### Point defects in crystals that contain selenium: calculated change in volume per atom, distance to the site's neighbours and density of states near the Fermi level

Using r2SCAN+D3(BJ) calculations run in VASP 6.6.1, the change in volume per atom, distance to the site's neighbours and density of states near the Fermi level were determined for 18 point defects in crystals that contain selenium. The results are shown below.

```
crystal     crystal structure                      defect  change in volume (%)  mean distance to neighbours (Å)  DOS within 0.4 eV of the Fermi level (states/eV per atom)
TaMoSe4                 P-3m1   P-doped, cell of 36 atoms                −0.314                             2.43                                                       0.33
ZrHfTi2Se8               P3m1                     4.17% P                −1.326                             2.43                                                       0.19
TaWSeS3                  P3m1                     8.33% P                 0.210                             2.44                                                       0.32
ZrVSe2S2                P-3m1                    12.5% As                −0.836                             2.50                                                       0.35
NbMoSe3S                 P3m1  Cl-doped, cell of 36 atoms                 0.014                             2.55                                                       0.33
TiMoSe4                 P-6m2                    11.1% Nb                 0.023                             2.56                                                       0.28
PtSeS                    P3m1                    8.33% Sb                −1.344                             2.63                                                       0.17
TiSe2               CdI2 type  Sn-doped, cell of 27 atoms                 2.973                             2.67                                                       0.27
GeSnSe4                  P2/m  Sb-doped, cell of 24 atoms                 3.644                             2.72                                                       0.29
HfTiTe2Se2               P3m1  Ga-doped, cell of 24 atoms                 1.337                             2.72                                                       0.22
Pt3Se5S                    R3                      20% Bi                 1.633                             2.72                                                       0.27
PtTeSe                   C2/m                    12.5% In                 1.421                             2.73                                                       0.24
PtSe2               CdI2 type  Pb-doped, cell of 27 atoms                 8.155                             2.75                                                       0.12
NbMoSe4                 P-6m2  Bi-doped, cell of 24 atoms                 5.336                             2.77                                                       0.58
ZrPtSe2S2                P3m1  Br-doped, cell of 24 atoms                 1.311                             2.79                                                       0.20
HfPtTeSe3                  Pm                     8.33% I                 2.176                             2.83                                                       0.30
Ta2Se                  P4/nmm  Te-doped, cell of 24 atoms                 2.212                             2.89                                                       0.52
Bi3Se4                   R-3m   S-doped, cell of 28 atoms                −0.719                             3.02                                                       0.35
```

No clear relation between the distance to the site's neighbours and the density of states near the Fermi level is apparent in this table. Separating the table into the 6 crystals that contain platinum and the rest gives mean values of the density of states near the Fermi level of 0.22 states/eV per atom and 0.34 states/eV per atom respectively. Pb-doped PtSe2 and Bi-doped NbMoSe4 have almost the same distance to the site's neighbours, 2.75 Å and 2.77 Å, yet their values of the density of states near the Fermi level differ clearly, at 0.12 states/eV per atom and 0.58 states/eV per atom.